## Density and volume per atom for a set of crystals of space group Pmmm

This table summarizes density and volume per atom of 11 crystals of space group Pmmm, as computed at the PBE level with VASP. The mean atomic mass is not a calculated result but follows from the formula.

```json
[
  {"crystal": "DyMgSb3", "mean atomic mass (u)": 110, "density (g/cm³)": 6.31, "volume per atom (Å³)": 29.06},
  {"crystal": "SnBiO2", "mean atomic mass (u)": 90, "density (g/cm³)": 7.93, "volume per atom (Å³)": 18.83},
  {"crystal": "Al2Tl", "mean atomic mass (u)": 86, "density (g/cm³)": 3.84, "volume per atom (Å³)": 37.21},
  {"crystal": "CaAs2", "mean atomic mass (u)": 63, "density (g/cm³)": 4.16, "volume per atom (Å³)": 25.29},
  {"crystal": "NaTaO2", "mean atomic mass (u)": 59, "density (g/cm³)": 6.73, "volume per atom (Å³)": 14.55},
  {"crystal": "Al2P", "mean atomic mass (u)": 28, "density (g/cm³)": 2.30, "volume per atom (Å³)": 20.48},
  {"crystal": "Al5P2", "mean atomic mass (u)": 28, "density (g/cm³)": 1.92, "volume per atom (Å³)": 24.37},
  {"crystal": "SrLi3", "mean atomic mass (u)": 27, "density (g/cm³)": 1.59, "volume per atom (Å³)": 28.25},
  {"crystal": "Cu2H3", "mean atomic mass (u)": 26, "density (g/cm³)": 3.26, "volume per atom (Å³)": 13.25},
  {"crystal": "TiB5", "mean atomic mass (u)": 17, "density (g/cm³)": 2.21, "volume per atom (Å³)": 12.79},
  {"crystal": "SiB5", "mean atomic mass (u)": 14, "density (g/cm³)": 2.33, "volume per atom (Å³)": 9.75}
]
```

Among all entries, Al2Tl has the largest volume per atom at 37.21 Å³, while SiB5 has the smallest at 9.75 Å³. A larger volume per atom mostly goes with a higher mean atomic mass, though not in every case. This does not hold for SrLi3 and SnBiO2: SrLi3 has the larger volume per atom (28.25 Å³ against 18.83 Å³), but its mean atomic mass is lower (27 u against 90 u). Crystals that contain aluminium (3 in total) have a mean volume per atom of 27.35 Å³, against 18.97 Å³ for the others.